This table records the defect formation energy and density of states near the Fermi level calculated for 14 hydrogen interstitials. VASP was used with PBE throughout.

| crystal | crystal structure | defect | defect formation energy (eV) | DOS within 0.4 eV of the Fermi level (states/eV per atom) |
|---|---|---|---|---|
| SrGa2H2 | P-3m1 | H interstitial, cell of 31 atoms | 1.2 | 0.106 |
| Ga2Ag | P4/mmm | H interstitial, cell of 25 atoms | 0.8 | 0.315 |
| Ti3WCN | Imm2 | H interstitial, cell of 31 atoms | -0.5 | 0.525 |
| Ba3C | P6_3/mcm | H interstitial, cell of 25 atoms | -0.8 | 0.875 |
| ZrHfN2 | P-6m2 | H interstitial, cell of 37 atoms | 0.5 | 0.246 |
| AlGaAsN | P3m1 | H interstitial, cell of 37 atoms | 0.0 | 0.154 |
| Ti2SeS | Imm2 | H interstitial, cell of 33 atoms | -0.1 | 0.370 |
| Ba2VSbO6 | P4/mmm | H interstitial, cell of 31 atoms | 0.6 | 0.233 |
| TaMoC2 | P-6m2 | H interstitial, cell of 37 atoms | -0.1 | 0.460 |
| HfTiN2 | P4/mmm | H interstitial, cell of 33 atoms | 1.8 | 0.402 |
| Ga2SbAs | R3m | H interstitial, cell of 29 atoms | 1.2 | 0.115 |
| Ga2SbP | R3m | H interstitial, cell of 29 atoms | 1.1 | 0.131 |
| LaC2 | I4/mmm | H interstitial, cell of 25 atoms | 0.4 | 0.325 |
| LaIn3 | Cu3Au type | H interstitial, cell of 33 atoms | 0.3 | 0.480 |

Crystals with a higher defect formation energy mostly had a lower density of states near the Fermi level. One counterexample was the H interstitial in HfTiN2, whose defect formation energy of 1.8 eV was higher than that of the H interstitial in AlGaAsN, at 0.0 eV. Its density of states near the Fermi level, 0.402 states/eV per atom, was nevertheless higher than the 0.154 states/eV per atom found for the H interstitial in AlGaAsN. The highest density of states near the Fermi level in the table, 0.875 states/eV per atom, was found for the H interstitial in Ba3C. The lowest, 0.106 states/eV per atom, was found for the H interstitial in SrGa2H2. Averaged over the 4 crystals that contain carbon, the density of states near the Fermi level was 0.546 states/eV per atom. For the rest it was 0.255 states/eV per atom. Energies of the defects, all neutral, were given for atoms exchanged with the pure elements.